# Volume per atom, density and formation energy in crystals that contain tungsten

Here we compare volume per atom, density and formation energy for 12 crystals that contain tungsten. The values come from calculations with PW91, run in GPAW. Unlike the other values, the mean atomic mass is not computed. It is read off the formula.

```
crystal,volume per atom (Å³),density (g/cm³),formation energy (eV/atom),mean atomic mass (u)
NbW2C3 (P-6m2),12.4,11.047,-0.13,82.77
In3W (Fm-3m),21.6,10.166,0.91,132.07
InW3 (Fm-3m),17.1,16.177,0.58,166.58
WN (WC type),10.3,15.911,-0.12,98.92
W3Mo (Fm-3m),16.0,16.767,-0.01,161.87
TaWC2 (P4/mmm),10.8,14.889,-0.23,97.20
WMoO6 (P4mm),14.4,5.421,-2.10,46.97
NbW2C3 (P3m1),13.1,10.479,0.28,82.77
WMo3 (Fm-3m),15.9,12.345,-0.01,117.92
NbW2C3 (P6_3/mmc),12.4,11.048,-0.13,82.77
TaNbW2 (F-43m),16.9,15.717,-0.07,160.38
HfWC2 (P4/mmm),11.4,14.084,-0.42,96.59
```

Look at volume per atom and formation energy side by side. A larger volume per atom usually comes with a higher formation energy. Take WMoO6 and WN. WMoO6 has the larger volume per atom, 14.4 Å³ against 10.3 Å³. But its formation energy is lower, −2.10 eV/atom against −0.12 eV/atom. The same happens with TaNbW2 and NbW2C3 (P3m1). Here TaNbW2 has a larger volume per atom (16.9 Å³, compared with 13.1 Å³ for NbW2C3 (P3m1)). Its formation energy, however, is lower. The values are −0.07 eV/atom for TaNbW2 and 0.28 eV/atom for NbW2C3 (P3m1). Of the crystals listed, 3 contain molybdenum. On average their formation energy is −0.71 eV/atom, against 0.07 eV/atom for the rest.